For 12 crystals of three elements, MACE-MPA-0 calculations in MACE yield the densities shown in the table. The mean atomic mass column reflects the formula of each crystal, not a computed value.

```
crystal             density (g/cm³)  mean atomic mass (u)
TiTa2Ru3 (P-3m1)              12.82                   119
TaNbMo2 (P2/m)                11.50                   116
Gd2TeO2 (I4/mmm)               7.88                    95
SrCu4As2 (R-3m)                6.75                    70
Ga8AsP7 (R3)                   4.45                    53
Al2Ni3Cu3 (R-3m)               7.32                    53
Si3Sn9O16 (C222)               5.60                    50
CoRuSi4 (I4_1/amd)             5.39                    45
Al2CoNi (Cmcm)                 6.03                    43
Nb3RuO8 (Immm)                 5.90                    42
In4Si3O12 (I-43d)              4.95                    39
Mg2MnS3 (I-4m2)                2.43                    33
```

TiTa2Ru3 tops the table in density with 12.82 g/cm³. Mg2MnS3 sits at the bottom with 2.43 g/cm³. A higher mean atomic mass usually goes with a higher density in this set. Compare Ga8AsP7 and Nb3RuO8. The mean atomic mass of Ga8AsP7 is higher, 53 u against 42 u, yet its density of 4.45 g/cm³ is lower than the 5.90 g/cm³ of Nb3RuO8. Although Ga8AsP7 has heavier atoms than Nb3RuO8, it has the lower density. The volume per atom explains this fully: 19.8 Å³ for Ga8AsP7 against 11.9 Å³ for Nb3RuO8. Density equals mean atomic mass over volume per atom, so the larger volume outweighs the heavier atoms.